The table below lists the effective electron mass and band gap of 10 crystals that contain tin, calculated with PBE in SIESTA. The geometries are taken from an earlier relaxation carried out with PBEsol. No calculation lies behind the mean atomic mass, which is determined by the composition given in the formula.

```
crystal,electron mass (mₑ),band gap (eV),mean atomic mass (u)
Hf2SnO6 (P-3m1),0.6,2.60,63.52
Ti2GeSnO8 (Pmmm),0.5,1.28,34.59
HfSi2SnO8 (Pmmm),0.4,1.88,40.11
Ca2ZrSnO6 (Amm2),0.4,3.26,38.61
Si7SnC8 (P3m1),0.4,0.76,25.71
HfSnO4 (P2_12_12),0.4,3.00,60.20
HfSiGeSnO8 (Imm2),0.3,1.83,43.83
Mg4Si2GeSnN8 (P1),0.3,2.82,28.55
MgSn2O5 (Cmcm),0.3,1.95,42.71
Ge2SnN4 (P2_1/m),0.2,1.15,45.71
```

Within this table there is no discernible connection between the mean atomic mass and the band gap. Of the crystals in the table, Ca2ZrSnO6 has the largest band gap, at 3.26 eV, and Si7SnC8 has the smallest, at 0.76 eV. The calculations leave open whether all of these crystals can be prepared, and some of them exist only as computed structures.